For 9 crystals of space group R3m, we calculated the Young's modulus and effective hole mass with r2SCAN+rVV10, using the unnamed plane-wave code, and collect the results here. The mean atomic mass is not a calculated result but follows from the formula.

| crystal | mean atomic mass (u) | Young's modulus (GPa) | hole mass (mₑ) |
|---|---|---|---|
| Sb2Te2S | 106.16 | 34 | 0.60 |
| MoTeS | 85.20 | 82 | 0.95 |
| Mo2TeSeS2 | 77.10 | 85 | 0.98 |
| AlGaSbAs | 73.35 | 98 | 0.15 |
| Cs2TiBr3Cl3 | 73.31 | 21 | 1.06 |
| MoSeS | 68.99 | 89 | 0.82 |
| ZrTiSnPbO6 | 56.10 | 128 | 0.76 |
| ZrTiSn2O6 | 47.25 | 121 | 0.73 |
| BN | 12.41 | 248 | 0.93 |

Across the table, mean atomic mass and Young's modulus mostly move in opposite directions, a higher mean atomic mass usually meaning a lower Young's modulus. Compare MoTeS and Cs2TiBr3Cl3: MoTeS has the higher mean atomic mass, 85.20 u against 73.31 u, yet its Young's modulus of 82 GPa is higher than the 21 GPa found for Cs2TiBr3Cl3. Calculations of this kind do not show whether all of these crystals can be made, and some exist only on paper.